Calculations with HSE06, run in Quantum ESPRESSO, supplied the band gaps of the 11 crystals of two elements collected in the table below. The geometry of each crystal came from an earlier relaxation with PBEsol, a method other than the one used for the values here. The mean atomic mass listed in the table is not a result of the calculations. It follows directly from the chemical formula.

| crystal | structure | band gap (eV) | mean atomic mass (u) |
|---|---|---|---|
| BaH2 | P6_3/mmc | 2.7 | 46.45 |
| TiO2 | I4_1/amd | 3.7 | 26.62 |
| SiO2 | P3_221 | 7.6 | 20.03 |
| CrSi2 | P6_422 | 1.2 | 36.06 |
| Si3N4 | P6_3/m | 5.8 | 20.04 |
| YF3 | ReO3 type | 9.3 | 36.48 |
| HfO2 | P4_2/nmc | 6.4 | 70.16 |
| SrH2 | fluorite | 1.7 | 29.88 |
| HfO2 | I4_1/amd | 5.5 | 70.16 |
| CaF2 | fluorite | 9.4 | 26.02 |
| CaH2 | Pnma | 4.1 | 14.03 |

The band gap spans a range from 1.2 eV for CrSi2 up to 9.4 eV for CaF2. Comparing the band gap with the mean atomic mass reveals no obvious pattern among these crystals.